Table of mean nearest-neighbour distance and density for crystals that contain silver

Calculated values (PET-MAD-S 1.6, UPET) of the mean nearest-neighbour distance and density for 16 crystals that contain silver follow. No calculation lies behind the mean atomic mass. The formula fixes it.

```
crystal     structure  mean nearest-neighbour distance (Å)  mean atomic mass (u)  density (g/cm³)
NaAgF2           P3m1                                 2.34                    42              5.2
Al4Ag           P-6m2                                 2.83                    43              4.4
NaAgCl2         P-3m1                                 2.79                    50              3.9
Ag3SeNO3          R3c                                 1.87                    58              6.5
Ag2S3            Fdd2                                 2.24                    62              4.4
Cu3AgSb4S8         Pm                                 2.36                    65              5.0
AgBiF4           Cmmm                                 2.29                    65              6.0
Ti2CuAg          P4mm                                 2.68                    67              7.1
Li2Ag2TeSe       P4mm                                 2.74                    73              5.9
Ca2InAg          Amm2                                 3.08                    76              4.4
SrAgSeBr       P4/nmm                                 2.93                    89              5.6
SrAgAs       P6_3/mmc                                 2.86                    90              6.0
ScAg4            I4/m                                 2.93                    95              8.9
SrAg4SbP          R3m                                 2.78                    96              7.3
CsRbInAgI6      F-43m                                 3.19                   120              4.8
Hf2Ag          I4/mmm                                 2.98                   155             12.6
```

The largest mean nearest-neighbour distance in the table belongs to CsRbInAgI6 (3.19 Å), the smallest to Ag3SeNO3 (1.87 Å). As a rule, a larger mean nearest-neighbour distance goes with a higher mean atomic mass, though not in every case. An exception: Al4Ag, with mean nearest-neighbour distance 2.83 Å, has a mean atomic mass of 43 u, while Cu3AgSb4S8, with mean nearest-neighbour distance 2.36 Å, has 65 u. So Al4Ag has the larger mean nearest-neighbour distance, but its mean atomic mass is lower. One more exception: for Ca2InAg the mean nearest-neighbour distance is larger than for SrAg4SbP, 3.08 Å compared with 2.78 Å, but the mean atomic mass is lower, 76 u compared with 96 u.